### Calculated values: Poisson's ratio, density and shear modulus of crystals that contain germanium

For 13 crystals that contain germanium, the Poisson's ratio, density and shear modulus given below were calculated with rigid-ion Morse using LAMMPS.

\begin{tabular}{lrrr}
\hline
crystal & Poisson's ratio & density (g/cm³) & shear modulus (GPa) \\
\hline
Si3GeO8 (Cmmm) & 0.284 & 4.58 & 149 \\
SiGe2SnO8 (Cmmm) & 0.263 & 5.97 & 149 \\
Ti2GeSnO8 (P-1) & 0.261 & 5.45 & 134 \\
SiGeSn2O8 (Cmmm) & 0.281 & 6.23 & 130 \\
SrCaGe2O6 (Pmma) & 0.264 & 5.64 & 116 \\
BaSrGe2O6 (P4/mmm) & 0.278 & 6.66 & 101 \\
Mg4SiGeSn2O12 (R3) & 0.291 & 5.10 & 100 \\
MgGeO3 (R-3) & 0.291 & 4.85 & 91 \\
ZnGe2O5 (Cmcm) & 0.298 & 5.67 & 90 \\
Al2GeO5 (Pnma) & 0.295 & 4.03 & 78 \\
Mg2Ge3O8 (P6\_3mc) & 0.323 & 4.82 & 67 \\
Li2Al2Si3GeO12 (P1) & 0.307 & 3.45 & 63 \\
Li8SiGeO8 (Amm2) & 0.335 & 2.75 & 43 \\
\hline
\end{tabular}

A mean shear modulus of 128 GPa applies to the 4 crystals that contain tin, while the rest average 89 GPa. Where the Poisson's ratio is higher, the shear modulus is usually lower. Take Si3GeO8 and SrCaGe2O6. The Poisson's ratio of Si3GeO8 is higher, 0.284 against 0.264, but its shear modulus, 149 GPa, is higher than that of SrCaGe2O6, 116 GPa. Calculations of this kind do not establish whether all of these crystals can be synthesized, and some of them exist only as theoretical structures.